Survey of mean nearest-neighbour distance, minimum optical phonon frequency, maximum zone-centre phonon frequency without LO shift and density across crystals of space group R-3m

This table gives the mean nearest-neighbour distance, minimum optical phonon frequency, maximum zone-centre phonon frequency without LO shift and density of 9 crystals of space group R-3m. The values are results of calculations with MACE-MPA-0 in MACE 0.3.16.

```json
[
  {"crystal": "Zn2Al3InO8", "mean nearest-neighbour distance (Å)": 1.97, "min. optical phonon at Γ (cm⁻¹)": 128.48, "max. phonon at Γ, no LO shift (cm⁻¹)": 661, "density (g/cm³)": 5.060},
  {"crystal": "Co2Ni3O5", "mean nearest-neighbour distance (Å)": 2.13, "min. optical phonon at Γ (cm⁻¹)": 97.38, "max. phonon at Γ, no LO shift (cm⁻¹)": 497, "density (g/cm³)": 6.303},
  {"crystal": "LaCeH6", "mean nearest-neighbour distance (Å)": 2.34, "min. optical phonon at Γ (cm⁻¹)": 84.24, "max. phonon at Γ, no LO shift (cm⁻¹)": 1059, "density (g/cm³)": 5.733},
  {"crystal": "CdSi2", "mean nearest-neighbour distance (Å)": 2.58, "min. optical phonon at Γ (cm⁻¹)": 73.17, "max. phonon at Γ, no LO shift (cm⁻¹)": 368, "density (g/cm³)": 4.529},
  {"crystal": "Ni4CuPdSn2", "mean nearest-neighbour distance (Å)": 2.56, "min. optical phonon at Γ (cm⁻¹)": 72.19, "max. phonon at Γ, no LO shift (cm⁻¹)": 202, "density (g/cm³)": 9.700},
  {"crystal": "InCu3O2", "mean nearest-neighbour distance (Å)": 1.94, "min. optical phonon at Γ (cm⁻¹)": 37.50, "max. phonon at Γ, no LO shift (cm⁻¹)": 610, "density (g/cm³)": 5.843},
  {"crystal": "Zr2Ta3N5", "mean nearest-neighbour distance (Å)": 2.24, "min. optical phonon at Γ (cm⁻¹)": 30.09, "max. phonon at Γ, no LO shift (cm⁻¹)": 492, "density (g/cm³)": 11.556},
  {"crystal": "Zn4SnSe5", "mean nearest-neighbour distance (Å)": 2.72, "min. optical phonon at Γ (cm⁻¹)": -26.72, "max. phonon at Γ, no LO shift (cm⁻¹)": 172, "density (g/cm³)": 6.201},
  {"crystal": "Zn4SnS5", "mean nearest-neighbour distance (Å)": 2.59, "min. optical phonon at Γ (cm⁻¹)": -60.86, "max. phonon at Γ, no LO shift (cm⁻¹)": 273, "density (g/cm³)": 4.986}
]
```

Crystals with a higher maximum zone-centre phonon frequency without LO shift tend to have a smaller mean nearest-neighbour distance. The rule is not strict. Not every pair follows this. LaCeH6 has a maximum zone-centre phonon frequency without LO shift of 1059 cm⁻¹, and Co2Ni3O5 one of 497 cm⁻¹. The mean nearest-neighbour distance of LaCeH6 is larger, however, at 2.34 Å compared with 2.13 Å. Among these crystals, the mean nearest-neighbour distance of Zn4SnSe5 is largest, namely 2.72 Å. That of InCu3O2 is smallest, namely 1.94 Å. A negative entry among the phonon frequencies marks an imaginary frequency. Its presence indicates that the structure, as given, is not stable.